In this exercise we examine 8 films that contain oxygen. The table reports their surface energy, ionisation energy and minimum direct gap, each calculated with r2SCAN as implemented in GPAW.

| crystal | crystal structure | film | surface energy (J/m²) | ionisation energy (eV) | minimum direct gap (eV) |
|---|---|---|---|---|---|
| SiO2(110) | I-42d | 8.8 Å | 2.148 | 8.44 | 4.43 |
| HfO2(001) | Pbca | 10.1 Å | 1.969 | 7.50 | 3.93 |
| Al4GeO8(001) | C2/m | 22.7 Å | 1.700 | 6.87 | 2.83 |
| YAlO3(11-20) | R-3c | 10.5 Å | 1.507 | 6.80 | 4.76 |
| ZrGeO4(010) | Cmmm | 13.4 Å | 1.192 | 7.67 | 1.75 |
| YClO(100) | P4/nmm | 5.8 Å | 0.980 | 6.25 | 4.68 |
| Ta2O5(010) | Cmmm | 6.6 Å | 0.844 | 5.89 | 3.46 |
| PbSO3(010) | P2_1/m | 10.6 Å | 0.400 | 6.29 | 3.43 |

In most cases, the crystals whose ionisation energy is higher are also those whose surface energy is higher. The tendency does not hold in every case. Compare ZrGeO4(010) and Al4GeO8(001): the former has the higher ionisation energy (7.67 eV against 6.87 eV), but its surface energy is lower (1.192 J/m² against 1.700 J/m²). Of the crystals in the table, SiO2(110) has the highest ionisation energy, at 8.44 eV, and Ta2O5(010) the lowest, at 5.89 eV.